### Data for point defects in crystals that contain silicon: calculated gap between filled and empty levels and outward shift of the neighbours

The following data cover 6 point defects in crystals that contain silicon. For each, the table gives the gap between filled and empty levels and outward shift of the neighbours, calculated with PBE in GPAW.

| crystal | crystal structure | defect | gap between filled and empty levels (eV) | mean outward shift of neighbours (Å) |
|---|---|---|---|---|
| Si4Ge3 | Cm | Ge-on-Si antisite (site 4 of 8), cell of 28 atoms | 0.54 | 0.04 |
| Si3Ge2 | R3m | Si-on-Ge antisite (next to 4 Ge), cell of 40 atoms | 0.47 | -0.04 |
| TiSiC2 | R3m | Si-on-Ti antisite, cell of 28 atoms | 1.44 | -0.10 |
| Si5Ge2Sn | R3m | Ge-on-Sn antisite, cell of 32 atoms | 0.10 | -0.12 |
| Si8Ge3Sn | P3m1 | Ge vacancy (site 1 of 3), cell of 35 atoms | 0.00 | -0.31 |
| SiGe2 | P3m1 | Ge vacancy (site 8 of 8), cell of 35 atoms | 0.00 | -0.43 |

Broadly, the outward shift of the neighbours follows the gap between filled and empty levels: a larger gap between filled and empty levels mostly goes with a larger outward shift of the neighbours. The Si-on-Ti antisite in TiSiC2 and the Ge-on-Si antisite in Si4Ge3 show an exception. The gap between filled and empty levels is larger for the Si-on-Ti antisite in TiSiC2 (1.44 eV, against 0.54 eV for the Ge-on-Si antisite in Si4Ge3), yet the outward shift of the neighbours of the Si-on-Ti antisite in TiSiC2 is smaller: -0.10 Å against 0.04 Å.